The elastic constant C33, transverse speed of sound, longitudinal speed of sound and c-axis lattice thermal conductivity at 300 K of crystals that contain zinc

Calculations with UPET 0.3.1 at the PET-OMat-S level furnish the elastic constant C33, transverse speed of sound, longitudinal speed of sound and c-axis lattice thermal conductivity at 300 K of the 18 crystals that contain zinc collected in the following table.

| crystal | C33 (GPa) | transverse speed of sound (km/s) | longitudinal speed of sound (km/s) | c-axis lattice thermal conductivity at 300 K (W/(m K)) |
|---|---|---|---|---|
| ZnCd2Te2Se (I-4m2) | 52.60 | 1.698 | 3.333 | 4.6 |
| Zn2HgTe3 (I-4m2) | 53.48 | 1.722 | 3.199 | 1.3 |
| ZnCd3Te2Se2 (P3m1) | 72.50 | 1.718 | 3.382 | 4.4 |
| MgZn2Se2S (I-4m2) | 77.88 | 2.403 | 4.614 | 8.6 |
| MgZn2SeS2 (I-4m2) | 80.87 | 2.652 | 5.044 | 8.8 |
| Zn2CdSeS2 (I-4m2) | 81.45 | 2.368 | 4.489 | 10.0 |
| ZnCu2GeSe4 (I-4) | 83.83 | 2.282 | 4.279 | 5.2 |
| Zn2GeSnAs4 (I-4) | 84.94 | 2.511 | 4.350 | 11.3 |
| Zn5Te4Se (R3m) | 85.01 | 1.975 | 3.679 | 6.7 |
| Zn3Te2S (P3m1) | 97.22 | 2.171 | 3.970 | 5.3 |
| MgZn3Se4 (P3m1) | 98.60 | 2.271 | 4.283 | 8.4 |
| MgZn2SeS2 (P3m1) | 107.72 | 2.586 | 4.979 | 9.4 |
| ZnSe (wurtzite) | 108.90 | 2.297 | 4.248 | 13.9 |
| Zn5TeSeS3 (R3m) | 113.12 | 2.439 | 4.521 | 4.6 |
| Zn5HgSe2S4 (P3m1) | 116.87 | 2.337 | 4.385 | 1.5 |
| ZnS (P6_3mc) | 134.79 | 2.935 | 5.391 | 25.0 |
| Zn2BeSeS2 (P3m1) | 147.68 | 2.931 | 5.334 | 6.2 |
| ZnBeS2 (P6_3mc) | 178.81 | 3.667 | 6.431 | 18.1 |

The c-axis lattice thermal conductivity at 300 K ranges from 1.3 W/(m K) for Zn2HgTe3 to 25.0 W/(m K) for ZnS. There is a general tendency for the transverse speed of sound to be higher in those crystals whose c-axis lattice thermal conductivity at 300 K is higher. Compare ZnSe with Zn2BeSeS2. With 13.9 W/(m K) against 6.2 W/(m K), ZnSe has a higher c-axis lattice thermal conductivity at 300 K, yet its transverse speed of sound of 2.297 km/s is lower than the 2.931 km/s of Zn2BeSeS2. Those crystals that contain tellurium, 6 in number, average 4.5 W/(m K) in c-axis lattice thermal conductivity at 300 K, whereas the rest average 10.5 W/(m K).